This table contains calculated minimum direct gaps for 12 crystals that contain oxygen. Method: HSE06. Program: the unnamed code. The calculations used structures previously relaxed with r2SCAN. The mean atomic mass is not a calculated result. It follows from the chemical formula.

| crystal | structure | mean atomic mass (u) | minimum direct gap (eV) |
|---|---|---|---|
| CsYO2 | P6_3/mmc | 63.45 | 2.749 |
| LaNbO4 | P-4m2 | 49.30 | 3.446 |
| GaInO3 | P6_3/mmc | 46.51 | 3.519 |
| ZrHf2TiO8 | R3m | 52.01 | 3.655 |
| ZrSnPb2O6 | Fm-3m | 72.03 | 3.663 |
| Ba2HfTiO6 | P4/mmm | 59.70 | 3.945 |
| HfGeO4 | Pmn2_1 | 52.52 | 3.956 |
| Lu3NbO7 | Pnma | 66.35 | 4.423 |
| ZnGa2O4 | spinel | 38.40 | 4.609 |
| Lu2O3 | C2/m | 79.59 | 5.511 |
| Zr3HfO8 | C222 | 48.35 | 5.693 |
| CaLa2SiO6 | R-3 | 44.20 | 6.354 |

Across the table, the minimum direct gap ranges from 2.749 eV for CsYO2 to 6.354 eV for CaLa2SiO6. A relation between mean atomic mass and minimum direct gap cannot be made out from these values.